For this sheet I ran PBEsol calculations in the unnamed code on 16 point defects in crystals that contain hafnium. The table gives the resulting density of states near the Fermi level and maximum shift of a host atom.

```
crystal	crystal structure	defect	DOS within 0.4 eV of the Fermi level (states/eV per atom)	max. shift of a host atom (Å)
Hf4N3	I4/mmm	N vacancy (site 2 of 2), cell of 34 atoms	0.48	0.030
Hf2Ti5N7	C2/m	Hf vacancy, cell of 27 atoms	0.35	0.174
ZrHfC2	R-3m	C vacancy, cell of 27 atoms	0.19	0.084
Hf2Ti3CN4	R-3m	Hf-on-Ti antisite (site 1 of 2), cell of 40 atoms	0.34	0.055
HfTa2Si6	C222	Ta vacancy, cell of 35 atoms	0.29	0.146
HfTi7Si8	Pm	Ti vacancy (site 1 of 7), cell of 31 atoms	0.47	0.131
HfTi4N4	I4/m	Ti interstitial, cell of 37 atoms	0.48	0.565
Hf3P2	Pnma	O interstitial, cell of 41 atoms	0.45	0.146
Hf6C5	C2/m	Hf vacancy (site 2 of 2), cell of 32 atoms	0.29	0.126
HfNbCN	R3m	Hf-on-Nb antisite, cell of 28 atoms	0.29	0.042
Hf3N2	R-3m	N interstitial, cell of 36 atoms	0.33	0.082
Hf2TiVO8	P2/m	O vacancy (next to 2 Hf and 1 V), cell of 23 atoms	0.32	0.159
Hf4Co7Ge6	Im-3m	Hf-on-Co antisite (6-fold site), cell of 34 atoms	0.51	0.105
HfTiMo2Si4	C2/m	B interstitial, cell of 33 atoms	0.42	0.267
Hf2Ta3C5	R-3m	Ta vacancy (site 1 of 2), cell of 29 atoms	0.27	0.086
Zr4Hf4C3N5	Cm	Hf vacancy (site 4 of 4), cell of 31 atoms	0.22	0.138
```

Knowing the maximum shift of a host atom of a crystal in this table tells me little about its density of states near the Fermi level. Among these crystals, the density of states near the Fermi level of the Hf-on-Co antisite in Hf4Co7Ge6 is highest, at 0.51 states/eV per atom, while that of the C vacancy in ZrHfC2 is lowest, at 0.19 states/eV per atom.